## Computed minimum direct gap and formation energy for crystals that contain silicon

The table below gives the minimum direct gap and formation energy of 7 crystals that contain silicon. All values were obtained from LDA calculations carried out in SIESTA 5.4.2.

\begin{tabular}{lrr}
\hline
crystal & minimum direct gap (eV) & formation energy (eV/atom) \\
\hline
Mg4SiSnO8 (P3m1) & 2.976 & -2.850 \\
Si3SnO8 (C2) & 3.504 & -2.617 \\
SiGe (R3m) & 0.738 & 0.017 \\
AlSiPS (P3m1) & 1.825 & -0.573 \\
SiGe7 (Amm2) & 0.172 & 0.107 \\
MgSiO3 (Pbcn) & 4.805 & -3.171 \\
ZrHfSi2O8 (I-4) & 4.501 & -3.599 \\
\hline
\end{tabular}

SiGe7 shows the highest formation energy (0.107 eV/atom) and ZrHfSi2O8 the lowest (-3.599 eV/atom). A higher formation energy is, on the whole, accompanied by a smaller minimum direct gap. This tendency is not without exceptions. Si3SnO8 has a higher formation energy than Mg4SiSnO8 (-2.617 eV/atom against -2.850 eV/atom), yet its minimum direct gap is larger (3.504 eV against 2.976 eV). Of the crystals in the table, 4 contain oxygen. Their mean formation energy is -3.059 eV/atom, whereas the remaining crystals average -0.150 eV/atom.